For 9 crystals that contain platinum we have calculated the density and density of states near the Fermi level with LDA, and the runs were done in GPAW 26.7.0. The results are tabulated below.

```json
[
  {"crystal": "Pt4Si3Ge (R3m)", "density (g/cm³)": 13.172, "DOS within 0.2 eV of the Fermi level (states/eV per atom)": 0.236},
  {"crystal": "PdPt3Si2Ge2 (Pm)", "density (g/cm³)": 12.215, "DOS within 0.2 eV of the Fermi level (states/eV per atom)": 0.248},
  {"crystal": "Ni2PtRuSi4 (Pm)", "density (g/cm³)": 8.524, "DOS within 0.2 eV of the Fermi level (states/eV per atom)": 0.286},
  {"crystal": "Al3NiPtIr (P4mm)", "density (g/cm³)": 11.329, "DOS within 0.2 eV of the Fermi level (states/eV per atom)": 0.307},
  {"crystal": "NbAlCuPt (F-43m)", "density (g/cm³)": 10.875, "DOS within 0.2 eV of the Fermi level (states/eV per atom)": 0.588},
  {"crystal": "Pt3IrMo4 (Pmm2)", "density (g/cm³)": 16.673, "DOS within 0.2 eV of the Fermi level (states/eV per atom)": 0.606},
  {"crystal": "FePt3 (Cu3Au type)", "density (g/cm³)": 19.056, "DOS within 0.2 eV of the Fermi level (states/eV per atom)": 1.259},
  {"crystal": "PtRu (P4/mmm)", "density (g/cm³)": 17.790, "DOS within 0.2 eV of the Fermi level (states/eV per atom)": 1.295},
  {"crystal": "PdPt (R-3m)", "density (g/cm³)": 17.405, "DOS within 0.2 eV of the Fermi level (states/eV per atom)": 1.784}
]
```

Where the density is higher, the density of states near the Fermi level is mostly higher as well, though not in every case. Compare Pt4Si3Ge and NbAlCuPt. Although Pt4Si3Ge has the higher density (13.172 g/cm³, with 10.875 g/cm³ for NbAlCuPt), its density of states near the Fermi level is lower, at 0.236 states/eV per atom against 0.588 states/eV per atom.

The 3 crystals that contain silicon have a mean density of states near the Fermi level of 0.257 states/eV per atom, against 0.973 states/eV per atom for the others. The highest density of states near the Fermi level in the table belongs to PdPt (1.784 states/eV per atom), and the lowest to Pt4Si3Ge (0.236 states/eV per atom).

These results do not establish that each crystal can be made. Some have only ever been proposed on paper.